# Computed gap between filled and empty levels and substitution energy for indium-doped crystals that contain lead

The following table gives calculated gap between filled and empty levels and substitution energy for 7 indium-doped crystals that contain lead. The calculations used PBE and were carried out in VASP.

```
crystal,crystal structure,defect,gap between filled and empty levels (eV),substitution energy (eV)
SiPbC2,P-4m2,"In-doped, cell of 32 atoms",0.00,2.2
GePbB2O6,R-3,"In-doped, cell of 40 atoms",0.34,1.2
TiSnPb2O6,P4mm,"In-doped, cell of 40 atoms",0.00,1.2
PbTiO3,P4mm,"In-doped, cell of 30 atoms",0.23,1.0
Si14GePb,P-42m,"In-doped, cell of 32 atoms",0.00,0.7
La2SnPbO6,R-3,"In-doped, cell of 40 atoms",0.19,0.6
SnPb5Se6,P2/m,"In-doped, cell of 24 atoms",0.00,0.5
```

The substitution energy spans a range from 0.5 eV for In-doped SnPb5Se6 up to 2.2 eV for In-doped SiPbC2. No clear trend links gap between filled and empty levels to substitution energy in this set of crystals. Group the rows into the 3 crystals that contain tin and the rest. The first group has a mean substitution energy of 0.8 eV, the second a mean of 1.3 eV.